## Computed volume per atom, band gap and density across crystals that contain selenium

For 11 crystals that contain selenium, the volume per atom, band gap and density shown below come from calculations with r2SCAN, run in the unnamed plane-wave code. The column for mean atomic mass is the exception here: it is read off the formula, not computed.

```json
[
  {"crystal": "RuSe (zinc blende)", "volume per atom (Å³)": 20.4, "band gap (eV)": 0.00, "mean atomic mass (u)": 90, "density (g/cm³)": 7.3},
  {"crystal": "BiSe2 (P6_3/mmc)", "volume per atom (Å³)": 28.5, "band gap (eV)": 0.00, "mean atomic mass (u)": 122, "density (g/cm³)": 7.1},
  {"crystal": "W3Se (Cu3Au type)", "volume per atom (Å³)": 16.2, "band gap (eV)": 0.00, "mean atomic mass (u)": 158, "density (g/cm³)": 16.2},
  {"crystal": "TiSeS (P3m1)", "volume per atom (Å³)": 21.7, "band gap (eV)": 0.00, "mean atomic mass (u)": 53, "density (g/cm³)": 4.0},
  {"crystal": "SnSe2 (P4_2/mnm)", "volume per atom (Å³)": 27.8, "band gap (eV)": 0.00, "mean atomic mass (u)": 92, "density (g/cm³)": 5.5},
  {"crystal": "InSe (P6/mmm)", "volume per atom (Å³)": 27.0, "band gap (eV)": 0.00, "mean atomic mass (u)": 97, "density (g/cm³)": 6.0},
  {"crystal": "IrSe (rock salt)", "volume per atom (Å³)": 17.1, "band gap (eV)": 0.00, "mean atomic mass (u)": 136, "density (g/cm³)": 13.2},
  {"crystal": "PtTeSe (P3m1)", "volume per atom (Å³)": 23.6, "band gap (eV)": 0.00, "mean atomic mass (u)": 134, "density (g/cm³)": 9.4},
  {"crystal": "Ag2HgSiSe4 (I-4)", "volume per atom (Å³)": 25.9, "band gap (eV)": 0.75, "mean atomic mass (u)": 95, "density (g/cm³)": 6.1},
  {"crystal": "InSe (C2/m)", "volume per atom (Å³)": 28.6, "band gap (eV)": 1.51, "mean atomic mass (u)": 97, "density (g/cm³)": 5.6},
  {"crystal": "Ba2SeO (P4/mmm)", "volume per atom (Å³)": 30.2, "band gap (eV)": 1.81, "mean atomic mass (u)": 92, "density (g/cm³)": 5.1}
]
```

Ba2SeO tops the list for volume per atom with 30.2 Å³, while W3Se comes last with 16.2 Å³. As a rule, the volume per atom falls as the density rises in this table. Not every pair fits. With a density of 7.1 g/cm³, BiSe2 is ahead of TiSeS at 4.0 g/cm³, but its volume per atom of 28.5 Å³ is larger than the 21.7 Å³ of TiSeS. The explanation is the mass of the atoms. On average, an atom of BiSe2 weighs 122 u, compared with 53 u for TiSeS, and that more than makes up for the extra room each atom of BiSe2 takes up.